Table of bulk modulus and density for crystals of space group P2_1/m

Here you find calculated bulk modulus and density for 10 crystals of space group P2_1/m. The method is MACE-MPA-0, and the program is MACE.

\begin{tabular}{lrr}
\hline
crystal & bulk modulus (GPa) & density (g/cm³) \\
\hline
CaMgH4 & 41.7 & 1.75 \\
HfTiS4 & 73.7 & 5.13 \\
Ge2SnN4 & 159.3 & 5.39 \\
HfMoS3 & 87.6 & 6.79 \\
BiSb & 30.9 & 7.87 \\
Ti2NiPtSi2 & 179.2 & 7.92 \\
Zr2NiPtSi2 & 169.0 & 8.58 \\
ZrHfPdP & 151.7 & 9.60 \\
CoNiRu & 214.2 & 10.01 \\
Hf2NiPtSi2 & 186.8 & 11.87 \\
\hline
\end{tabular}

CoNiRu has the highest bulk modulus in the table, with 214.2 GPa. BiSb has the lowest bulk modulus, with 30.9 GPa. As a rule, a higher bulk modulus comes with a higher density. There may be exceptions.

Compare HfTiS4 (bulk modulus 73.7 GPa, density 5.13 g/cm³) with BiSb (bulk modulus 30.9 GPa, density 7.87 g/cm³). HfTiS4 has the higher bulk modulus, yet the lower density. 4 crystals in the table contain nickel. Their mean bulk modulus is 187.3 GPa. For the others, the mean is 90.8 GPa. Going down a group gives this series: Ti2NiPtSi2 179.2 GPa, Zr2NiPtSi2 169.0 GPa, Hf2NiPtSi2 186.8 GPa. The bulk modulus shows no steady rise or fall.